The elastic constant C11, transverse speed of sound and maximum zone-centre phonon frequency without LO shift of 10 crystals of space group P4/mmm that contain oxygen are given in the table. All of them were obtained from calculations with PET-OMat-S in UPET 0.3.1.

| crystal | C11 (GPa) | transverse speed of sound (km/s) | max. phonon at Γ, no LO shift (cm⁻¹) |
|---|---|---|---|
| K2HfMoO6 | 351.3 | 4.22 | 729 |
| K2ZrMoO6 | 336.4 | 4.58 | 727 |
| K2TiMoO6 | 340.8 | 4.96 | 714 |
| TaFePb2O6 | 309.4 | 2.89 | 703 |
| Ce2AlFeO6 | 227.6 | 3.67 | 691 |
| Ba2TaAlO6 | 296.7 | 3.72 | 677 |
| La2TiGaO6 | 304.9 | 3.32 | 652 |
| VGaPb2O6 | 245.5 | 2.98 | 646 |
| Sr2TiNbO6 | 323.3 | 4.16 | 626 |
| SrRuNO2 | 221.4 | 3.55 | 568 |

There is a tendency for a higher elastic constant C11 to go with a higher maximum zone-centre phonon frequency without LO shift. It is a tendency, not a strict rule. Compare Sr2TiNbO6 with Ce2AlFeO6: the elastic constant C11 is 323.3 GPa for Sr2TiNbO6 and 227.6 GPa for Ce2AlFeO6, so Sr2TiNbO6 has the higher elastic constant C11. Even so, its maximum zone-centre phonon frequency without LO shift of 626 cm⁻¹ is lower than the 691 cm⁻¹ of Ce2AlFeO6. Do not expect a simple trend in K2TiMoO6 340.8 GPa, K2ZrMoO6 336.4 GPa, K2HfMoO6 351.3 GPa: a single element moves down its group, but the elastic constant C11 neither rises nor falls throughout. Of the crystals in the table, K2HfMoO6 has the highest elastic constant C11 (351.3 GPa) and SrRuNO2 the lowest elastic constant C11 (221.4 GPa). Averaged over the 3 crystals that contain molybdenum, the elastic constant C11 is 342.8 GPa. For the remaining crystals the mean is 275.5 GPa.